### Fermi velocity and mean nearest-neighbour distance of crystals of space group Fm-3m

We calculated Fermi velocity and mean nearest-neighbour distance for 7 crystals of space group Fm-3m. The method was PBE, and the program was SIESTA 5.4.2.

\begin{tabular}{lrr}
\hline
crystal & mean Fermi velocity (×10⁵ m/s) & mean nearest-neighbour distance (Å) \\
\hline
NiCu3 & 5.597 & 2.475 \\
Cu3Pt & 7.657 & 2.566 \\
Li3Hg & 8.172 & 2.785 \\
TaNb3 & 5.261 & 2.872 \\
Ta3Nb & 5.492 & 2.872 \\
LaMg3 & 5.489 & 3.247 \\
Ca3Mg & 3.064 & 3.581 \\
\hline
\end{tabular}

Sorting by the Fermi velocity roughly sorts the crystals by the mean nearest-neighbour distance in reverse. Li3Hg and NiCu3 go against the tendency. The Fermi velocity is higher for Li3Hg, at 8.172 ×10⁵ m/s against 5.597 ×10⁵ m/s. Its mean nearest-neighbour distance is still larger, at 2.785 Å against 2.475 Å. The mean nearest-neighbour distance ranges from 2.475 Å for NiCu3 to 3.581 Å for Ca3Mg. The Fermi velocity hardly separates NiCu3 (5.597 ×10⁵ m/s) from LaMg3 (5.489 ×10⁵ m/s). The mean nearest-neighbour distance does, at 2.475 Å and 3.247 Å.